### Computed values of work function and density of states near the Fermi level, films that contain copper

For 12 films that contain copper, we calculated the work function and density of states near the Fermi level with PBEsol, using the unnamed code. The results are collected in the following table.

| crystal | crystal structure | film | work function (eV) | DOS within 0.2 eV of the Fermi level (states/eV per atom) |
|---|---|---|---|---|
| Cu5Ir(100) | C2/m | 6.3 Å | 5.2 | 0.6 |
| CoCu2(100) | C2/m | 12.2 Å | 5.1 | 1.0 |
| CoCu(001) | P2/m | 6.1 Å | 5.0 | 1.0 |
| AlNiCu2(110) | F-43m | 6.0 Å | 4.9 | 0.5 |
| Al2GaNi3Cu3(110) | – | 12 Å, Ga at the surface | 4.9 | 0.5 |
| Al6Cu3Ir(11-20) | – | 8 Å, Al at the surface | 4.7 | 0.3 |
| AlCu(100) | C2/m | 7.6 Å | 4.6 | 0.4 |
| CuAg2Sn(100) | P2_1/m | 9.8 Å | 4.5 | 0.3 |
| Cu3Sn(001) | Pmmn | 9.6 Å | 4.4 | 0.4 |
| Cu2Sn3(0001) | – | 13 Å, Sn at the surface | 4.2 | 0.5 |
| Zr2Cu(001) | I4/mmm | 5.5 Å | 3.8 | 2.0 |
| LaInCu2(110) | Heusler | 4.8 Å | 2.8 | 0.7 |

The work function is largest for Cu5Ir(100) (5.2 eV) and smallest for LaInCu2(110) (2.8 eV). In this table, the density of states near the Fermi level and the work function show no clear relation.